# Calculated effective electron masses of crystals that contain barium

What follows is a table of 8 crystals that contain barium together with their effective electron masses. The values are not measured but calculated, using PW91 as implemented in FLEUR. All structures had first been relaxed with PBE, and the present calculations were carried out on these relaxed structures. The mean atomic mass in the table is not a result of the calculations but follows directly from the chemical formula.

```
crystal           structure  electron mass (mₑ)  mean atomic mass (u)
BaTiO3     cubic perovskite                0.64                  46.6
BaZrO3     cubic perovskite                0.51                  55.3
BaLaGaO4               I4mm                0.69                  58.6
BaSnO3     cubic perovskite                0.12                  60.8
BaSrO2               P4/mmm                0.52                  64.2
BaSrHf2O6             Fm-3m                0.48                  67.8
BaO               rock salt                0.52                  76.7
Ba2NF                 P-3m1                0.69                  76.9
```

Although the effective electron mass of BaZrO3 (0.51 mₑ) is close to that of BaO (0.52 mₑ), the two are clearly apart in mean atomic mass, with 55.3 u against 76.7 u. In this table the mean atomic mass does not follow the effective electron mass in any evident manner.